## Table of minimum direct gaps for crystals that contain lead

The table lists the minimum direct gaps of 11 crystals that contain lead, calculated with PBE0@PBE in GPAW. All crystal structures had previously been relaxed using PBEsol. The mean atomic mass column is derived from the formula, not from the calculations.

| crystal | structure | minimum direct gap (eV) | mean atomic mass (u) |
|---|---|---|---|
| ZrPb3O5 | I4/mcm | 3.393 | 88.09 |
| CdGePbTe4 | I-4 | 1.975 | 128.95 |
| MgPbN2 | R-3m | 1.912 | 64.88 |
| CdPbS2 | R-3m | 2.220 | 95.93 |
| BaHf2PbO6 | Pmm2 | 5.722 | 79.75 |
| Cs2Pb2I3Br3 | Cmmm | 2.481 | 130.06 |
| Nb2PbO6 | R3 | 5.244 | 54.33 |
| PbH2 | Pnma | 2.182 | 69.74 |
| Zn5PbS6 | P3m1 | 2.597 | 60.54 |
| Si2PbN4 | Pm | 2.628 | 45.63 |
| CaHf2PbO6 | P4mm | 5.778 | 70.03 |

The minimum direct gap ranges from 1.912 eV for MgPbN2 to 5.778 eV for CaHf2PbO6. The minimum direct gap and the mean atomic mass appear unrelated across these crystals. For the 4 crystals that contain oxygen, the mean minimum direct gap is 5.034 eV, against 2.285 eV for the rest.